Using MACE with MACE-MPA-0, the mean nearest-neighbour distance and formation energy were computed for 8 crystals of space group P-43m. The table below summarises the results. Unlike the other columns, the mean atomic mass was taken from the formula rather than calculated.

```
crystal     mean atomic mass (u)  mean nearest-neighbour distance (Å)  formation energy (eV/atom)
La4MgP4O                      72                                2.398                       −1.57
MgZn3S4                       44                                2.377                       −0.96
CsHfCu3Se4                    91                                2.607                       −0.57
NaTiCu3Se4                    64                                2.472                       −0.70
Ga3InSb4                     101                                2.717                       −0.14
B4As3P                        37                                2.021                       −0.12
La3ZnO4                       68                                2.416                       −2.64
Ge7C                          65                                2.215                        0.26
```

Of the crystals in the table, Ge7C had the highest formation energy, at 0.26 eV/atom, and La3ZnO4 the lowest, at −2.64 eV/atom. Across these crystals, the mean nearest-neighbour distance varied without any evident pattern with respect to the formation energy.